# Crystals that contain boron compared by band gap, refractive index at 193 nm, formation energy and mean nearest-neighbour distance

Below you'll find band gap, refractive index at 193 nm, formation energy and mean nearest-neighbour distance for 6 crystals that contain boron. These are calculated values (PBEsol, run in GPAW).

| crystal | structure | band gap (eV) | refractive index at 193 nm | formation energy (eV/atom) | mean nearest-neighbour distance (Å) |
|---|---|---|---|---|---|
| GaBSbAs | Pmm2 | 0.0 | 1.07 | 0.180 | 2.281 |
| V3B2 | P4/mbm | 0.0 | 1.46 | -0.757 | 2.079 |
| Al3B3SbP2N3 | P31m | 0.5 | 2.72 | -0.604 | 1.794 |
| BAs | zinc blende | 1.1 | 2.30 | -0.028 | 2.068 |
| CuBSe2 | I-42d | 1.4 | 2.57 | -0.133 | 2.150 |
| CuBSeS | I2_12_12_1 | 1.5 | 2.66 | -0.271 | 2.055 |

Crystals with a larger mean nearest-neighbour distance mostly have a lower refractive index at 193 nm, though not in every case. One exception is CuBSe2 compared with V3B2: the mean nearest-neighbour distance of CuBSe2 is larger (2.150 Å against 2.079 Å), but its refractive index at 193 nm is higher, at 2.57 against 1.46. Of all the crystals listed, Al3B3SbP2N3 has the highest refractive index at 193 nm and GaBSbAs the lowest refractive index at 193 nm: 2.72 and 1.07, respectively.